Table of defect formation energy, outward shift of the neighbours and maximum shift of a host atom for point defects in crystals that contain antimony

The following table holds calculated values of the defect formation energy, outward shift of the neighbours and maximum shift of a host atom for 7 point defects in crystals that contain antimony. The calculations were done with PET-OMat-S+D3(BJ) in UPET.

\begin{tabular}{lrrrrr}
\hline
crystal & crystal structure & defect & defect formation energy (eV) & mean outward shift of neighbours (Å) & max. shift of a host atom (Å) \\
\hline
ScSbTe2Se & R3m & Se vacancy, cell of 34 atoms & 3.426 & 0.327 & 0.3 \\
Al4Sb3As & P-43m & Sb-on-Al antisite, cell of 32 atoms & 1.603 & 0.259 & 0.4 \\
Bi2Sb2Te5Se & R3m & Bi-on-Sb antisite (next to 6 Te), cell of 30 atoms & -0.230 & 0.057 & 0.1 \\
Sb2Te3 & R-3m & Te-on-Sb antisite, −1\% biaxial strain in the (0001) plane, cell of 35 atoms & 0.915 & 0.028 & 0.1 \\
BiSbTe2Se & Cm & Bi vacancy (next to 1 Se and 5 Te), cell of 29 atoms & 1.820 & -0.094 & 0.5 \\
Bi2SbTe3 & P3m1 & Te vacancy (site 3 of 6), cell of 35 atoms & 1.553 & -0.133 & 0.2 \\
Bi2Sb2Te5S & C2/m & Te vacancy (next to 4 Bi and 2 Sb), cell of 29 atoms & 1.655 & -0.247 & 0.4 \\
\hline
\end{tabular}

The highest defect formation energy in the table is found for the Se vacancy in ScSbTe2Se (3.426 eV), and the lowest for the Bi-on-Sb antisite in Bi2Sb2Te5Se (−0.230 eV). The maximum shift of a host atom and the defect formation energy broadly rise together: the crystals with a larger maximum shift of a host atom mostly have a higher defect formation energy. An exception is seen with the Sb-on-Al antisite in Al4Sb3As and the Se vacancy in ScSbTe2Se: the Sb-on-Al antisite in Al4Sb3As has the larger maximum shift of a host atom (0.4 Å against 0.3 Å), yet its defect formation energy (1.603 eV) is lower than that of the Se vacancy in ScSbTe2Se (3.426 eV). Only neutral defects were considered, and their energies were obtained for atoms exchanged with the pure elements.